Computed lattice parameter c, density, lattice parameter b and mean nearest-neighbour distance for crystals of space group Pc

Using GFN1-xTB in tblite, we computed the lattice parameter c, density, lattice parameter b and mean nearest-neighbour distance of 7 crystals of space group Pc. The table summarizes what came out.

```
crystal	c (Å)	density (g/cm³)	b (Å)	mean nearest-neighbour distance (Å)
In4As3P	7.4050	5.365	8.5580	2.6036
AlGaIn2P4	7.0436	3.913	8.1364	2.4317
Ga3AlAs4	7.0089	4.754	8.0911	2.4564
AlGaInP3	6.9785	3.649	8.0337	2.4158
AlGaAsP	6.8733	3.785	7.9292	2.4035
Al4As3P	6.8160	3.505	7.8717	2.3893
ZrWS4	6.2452	5.775	6.2230	2.4651
```

Every crystal holds the same position whether the table is ordered by lattice parameter b or by lattice parameter c. The 3 crystals that contain indium have a mean lattice parameter b of 8.2427 Å. The others average 7.5288 Å.